For 11 crystals that contain magnesium, the table gives the volume per atom, band gap and density as calculated with revTPSS in VASP.

```
crystal	volume per atom (Å³)	band gap (eV)	density (g/cm³)
Mg3CdO4 (Pm-3m)	10.780	1.1	4.8
Mg4SO3 (Pm-3m)	11.819	3.8	3.1
Mg3SO2 (P-3m1)	12.020	0.5	3.2
Mg3CdO4 (Pm)	13.074	1.7	4.0
MgCuAs (P4/nmm)	16.746	0.0	5.4
LiMg2Ga (Heusler)	17.955	0.0	2.9
Li2Mg4GaAg (P4/mmm)	17.961	0.0	3.3
LiMg2Ag (Heusler)	18.080	0.0	3.8
MgPtSb (half-Heusler)	20.625	0.0	9.2
CaMg2Sb2 (P-3m1)	28.430	0.8	3.9
MgTe (wurtzite)	34.057	2.8	3.7
```

In this table, no clear link between the density and the band gap can be seen. For the density, the extremes are MgPtSb at 9.2 g/cm³ and LiMg2Ga at 2.9 g/cm³.